Here are calculated mean nearest-neighbour distance, maximum zone-centre phonon frequency without LO shift and minimum optical phonon frequency for 7 crystals of space group I-4m2. The calculations were done with LDA in CP2K 2026.2.

```
crystal    mean nearest-neighbour distance (Å)  max. phonon at Γ, no LO shift (cm⁻¹)  min. optical phonon at Γ (cm⁻¹)
Al2InAs2N                                2.237                                   442                               56
Ga2CuPSe2                                2.350                                   363                               62
Al2CuPSe2                                2.358                                   440                               66
Al3AsP2                                  2.371                                   446                              106
In2CuPSe2                                2.453                                   320                               49
GaIn2Bi3                                 2.801                                   180                               26
GeBiSbTe4                                2.981                                   111                             -104
```

The largest mean nearest-neighbour distance in the table belongs to GeBiSbTe4 (2.981 Å), the smallest to Al2InAs2N (2.237 Å). Crystals with a higher maximum zone-centre phonon frequency without LO shift mostly have a smaller mean nearest-neighbour distance, though not in every case. Al3AsP2 does not fit the trend. Compared with Ga2CuPSe2, its maximum zone-centre phonon frequency without LO shift is higher (446 cm⁻¹ against 363 cm⁻¹), while its mean nearest-neighbour distance is larger (2.371 Å against 2.350 Å).

The table gives imaginary phonon frequencies with a minus sign. I take any such value to mean that the structure is not stable in this form.